# Work function and density of states near the Fermi level for a set of films with (110) faces

For 12 films with (110) faces, the work function and density of states near the Fermi level were calculated with HISS using the unnamed code. The results are collected in the following table. Prior to these calculations, all structures had been relaxed using r2SCAN.

```
crystal        crystal structure    film  work function (eV)  DOS within 0.2 eV of the Fermi level (states/eV per atom)
Nb8Au(110)                I4/mmm  20.5 Å               4.531                                                      0.762
V8Au(110)                 I4/mmm  12.5 Å               4.586                                                      0.710
Ta8Co(110)                I4/mmm  20.3 Å               5.100                                                      0.681
Ta3WMo2(110)              P4/mmm   9.0 Å               4.932                                                      0.609
Ti4CO(110)                I4_1md   7.4 Å               3.126                                                      0.508
Ti2TaBi(110)              P4/mmm   7.4 Å               4.338                                                      0.495
La2BiTe(110)            I4_1/amd   9.2 Å               3.090                                                      0.488
Sc3AuRu2(110)             P4/mmm   9.2 Å               4.019                                                      0.485
ZrAg5(110)                P4/mmm   8.3 Å               3.827                                                      0.481
Mg2TaPt3(110)             P4/mmm   8.1 Å               4.500                                                      0.458
TiAlCu2(110)             Heusler   8.4 Å               4.715                                                      0.435
FeSi(110)              CsCl type  13.5 Å               4.796                                                      0.166
```

No clear relation between the work function and the density of states near the Fermi level is apparent in this table. Of the crystals in the table, Nb8Au(110) has the highest density of states near the Fermi level (0.762 states/eV per atom) and FeSi(110) the lowest (0.166 states/eV per atom). Of the crystals in the table, 3 contain gold. Their mean density of states near the Fermi level is 0.652 states/eV per atom, while that of the other crystals is 0.480 states/eV per atom.